For 10 crystals of three elements, the minimum direct gaps were calculated with rSCAN, using Quantum ESPRESSO, and are collected in the following table. The calculations were done on structures that had previously been relaxed with PBEsol. No calculation was needed for the mean atomic mass, since it follows from the formula.

| crystal | structure | mean atomic mass (u) | minimum direct gap (eV) |
|---|---|---|---|
| Li8HfO6 | R-3 | 22 | 6.111 |
| LiFeN | P6_3mc | 26 | 0.720 |
| YAlO3 | P6_3/mmc | 33 | 4.617 |
| CdSO4 | Cmcm | 35 | 3.863 |
| LiTaO3 | R-3c | 47 | 3.384 |
| LaNbO4 | P-4m2 | 49 | 2.426 |
| KAgCl2 | P4/mmm | 54 | 3.391 |
| Y2Hf2O7 | Fd-3m | 59 | 3.511 |
| CsRbF2 | P4/mmm | 64 | 6.866 |
| La2SO2 | P-3m1 | 68 | 3.866 |

No clear relation between the mean atomic mass and the minimum direct gap can be seen in this table. The minimum direct gap ranges from 0.720 eV for LiFeN to 6.866 eV for CsRbF2.